Films that contain germanium: ionisation energy, electron affinity and minimum direct gap

Using PBE+D3(BJ) in VASP, the ionisation energy, electron affinity and minimum direct gap were calculated for 15 films that contain germanium, and these values make up the table below. For the structures, I used geometries that had been relaxed earlier with PBE.

```
crystal           crystal structure                              film  ionisation energy (eV)  electron affinity (eV)  minimum direct gap (eV)
GeO2(0001)                   P3_121                             7.7 Å                    8.22                     5.7                     2.57
SiGeO4(001)                    P2_1                            21.4 Å                    8.06                     5.5                     2.55
GeSnO4(001)                    P2/c                            10.1 Å                    7.37                     6.6                     0.73
Ge2N2O(010)                  Cmc2_1                             8.8 Å                    6.58                     5.0                     1.55
Ge3N4(0001)                  P6_3/m                             7.8 Å                    5.93                     5.2                     0.72
ZnGeP2(110)                   I-42d                             7.8 Å                    5.32                     4.6                     1.10
Si3GeC2(100)                   Imm2                             9.7 Å                    5.24                     4.7                     0.70
SnGeSiC(11-20)                 P3m1                             3.8 Å                    4.73                     4.0                     0.76
SiGe2C(11-20)                  P3m1                             7.2 Å                    4.70                     4.5                     0.56
Si2Ge2SnC(010)                   Cm                             7.4 Å                    4.58                     4.3                     0.40
Ge5Sn5H4(110)                     –  11 Å, H-capped, H at the surface                    4.47                     4.1                     0.33
Ge2SnPb(11-20)                  R3m                             4.5 Å                    4.39                     4.1                     0.81
Si2GeSn3(010)                  Imm2                   8.6 Å, H-capped                    4.25                     4.1                     0.18
Al8SiGeC4(11-20)                  –            7 Å, Ge at the surface                    4.17                     3.9                     0.53
SrCaGe(001)                    Pnma                            18.4 Å                    2.52                     2.4                     0.17
```

The minimum direct gap ranges from 0.17 eV for SrCaGe(001), which has the smallest minimum direct gap, up to 2.57 eV for GeO2(0001), which has the largest minimum direct gap. In most cases, the crystals with a larger minimum direct gap are also the ones whose ionisation energy is higher, so the two properties tend to rise together. An example that breaks the trend is Ge2SnPb(11-20), whose minimum direct gap of 0.81 eV is larger than the 0.70 eV of Si3GeC2(100), but whose ionisation energy of 4.39 eV is lower than the 5.24 eV of Si3GeC2(100). Another case that goes against the trend involves ZnGeP2(110) and GeSnO4(001), where the minimum direct gap of ZnGeP2(110) (1.10 eV) is larger than that of GeSnO4(001) (0.73 eV), while the ionisation energy of ZnGeP2(110), at 5.32 eV, is lower than that of GeSnO4(001), at 7.37 eV. If the table is split into the 4 crystals that contain oxygen and the others, the mean minimum direct gap is 1.85 eV for the first group and 0.57 eV for the second.